The 11 point defects in crystals that contain scandium in the table below are compared by their maximum gap near the Fermi level and defect formation energy. Every entry is a calculated value, obtained with PBEsol as implemented in Quantum ESPRESSO.

```json
[
  {"crystal": "Sc2CdO4", "crystal structure": "spinel", "defect": "Sc-on-Cd antisite, cell of 28 atoms", "max. gap near the Fermi level (eV)": 3.14, "defect formation energy (eV)": -3.654},
  {"crystal": "ScAl2N3", "crystal structure": "Cm", "defect": "Al-on-Sc antisite (site 2 of 2), cell of 36 atoms", "max. gap near the Fermi level (eV)": 3.55, "defect formation energy (eV)": 0.310},
  {"crystal": "Sc2O3", "crystal structure": "Ia-3", "defect": "O vacancy, cell of 39 atoms", "max. gap near the Fermi level (eV)": 2.97, "defect formation energy (eV)": 0.525},
  {"crystal": "YSc2Al3N6", "crystal structure": "C2/m", "defect": "Y-on-Sc antisite, cell of 36 atoms", "max. gap near the Fermi level (eV)": 0.90, "defect formation energy (eV)": 1.156},
  {"crystal": "LaScO3", "crystal structure": "Pnma", "defect": "La-on-Sc antisite, cell of 40 atoms", "max. gap near the Fermi level (eV)": 3.78, "defect formation energy (eV)": 2.509},
  {"crystal": "ScGa2InO6", "crystal structure": "P-3m1", "defect": "Sc interstitial, cell of 31 atoms", "max. gap near the Fermi level (eV)": 1.71, "defect formation energy (eV)": 2.959},
  {"crystal": "Sc3InN4", "crystal structure": "Cmmm", "defect": "N vacancy (next to 1 In and 5 Sc), cell of 31 atoms", "max. gap near the Fermi level (eV)": 0.37, "defect formation energy (eV)": 3.205},
  {"crystal": "YScInN3", "crystal structure": "P3m1", "defect": "In-on-Sc antisite (site 1 of 2), cell of 36 atoms", "max. gap near the Fermi level (eV)": 1.14, "defect formation energy (eV)": 4.435},
  {"crystal": "ScInN2", "crystal structure": "R-3m", "defect": "In-on-Sc antisite, cell of 28 atoms", "max. gap near the Fermi level (eV)": 1.85, "defect formation energy (eV)": 4.580},
  {"crystal": "ScAlN2", "crystal structure": "P4/mmm", "defect": "Al vacancy, cell of 31 atoms", "max. gap near the Fermi level (eV)": 0.61, "defect formation energy (eV)": 6.360},
  {"crystal": "Sc3AlN4", "crystal structure": "Pmmm", "defect": "Al vacancy, +0.75% biaxial strain in the (100) plane, cell of 31 atoms", "max. gap near the Fermi level (eV)": 0.38, "defect formation energy (eV)": 7.372}
]
```

- The spread in maximum gap near the Fermi level is bounded by the N vacancy in Sc3InN4, at 0.37 eV, and the La-on-Sc antisite in LaScO3, at 3.78 eV.
- Where the maximum gap near the Fermi level is larger, the defect formation energy is generally lower.
- One departure from the rule concerns the In-on-Sc antisite in ScInN2 and the Y-on-Sc antisite in YSc2Al3N6. Although the In-on-Sc antisite in ScInN2 has the larger maximum gap near the Fermi level (1.85 eV, compared with 0.90 eV), its defect formation energy of 4.580 eV is higher than the 1.156 eV of the Y-on-Sc antisite in YSc2Al3N6.
- One more counterexample is found in the La-on-Sc antisite in LaScO3 and the Sc-on-Cd antisite in Sc2CdO4. Even though the La-on-Sc antisite in LaScO3 has the larger maximum gap near the Fermi level of the two (3.78 eV versus 3.14 eV), the defect formation energy of the La-on-Sc antisite in LaScO3 is higher, at 2.509 eV compared with -3.654 eV.
- A mean maximum gap near the Fermi level of 2.90 eV is found for the 4 entries that contain oxygen, compared with 1.26 eV for the rest.